## Crystals of space group P3m1: basal-plane Drude plasma energy and lattice parameter a

For 7 crystals of space group P3m1, the basal-plane Drude plasma energy and lattice parameter a were calculated with PBE using Quantum ESPRESSO 7.5. The results are collected in the following table. The mean atomic mass listed in the table is not a calculated result. It follows directly from the chemical formula.

| crystal | basal-plane Drude plasma energy (eV) | mean atomic mass (u) | a (Å) |
|---|---|---|---|
| NbCrCN | 3.9 | 43 | 2.86 |
| NbMoCN | 3.5 | 54 | 2.93 |
| FeNi2Rh | 5.8 | 69 | 2.61 |
| HfNbCN | 2.6 | 74 | 3.08 |
| NbWCN | 3.8 | 76 | 2.94 |
| FeNi2Pt | 6.2 | 92 | 2.64 |
| Hf2AlCu | 3.8 | 112 | 3.10 |

The highest basal-plane Drude plasma energy in the table belongs to FeNi2Pt, at 6.2 eV. The lowest belongs to HfNbCN, at 2.6 eV. There is a general tendency for the basal-plane Drude plasma energy to be lower in crystals whose lattice parameter a is larger. Comparing Hf2AlCu with NbMoCN gives a counterexample. The lattice parameter a is larger for Hf2AlCu (3.10 Å against 2.93 Å), while the basal-plane Drude plasma energy is higher (3.8 eV against 3.5 eV). The mean basal-plane Drude plasma energy is 3.5 eV among the 4 crystals that contain niobium and 5.3 eV among those that do not.

These results do not indicate whether every crystal listed can be prepared, and some are purely hypothetical.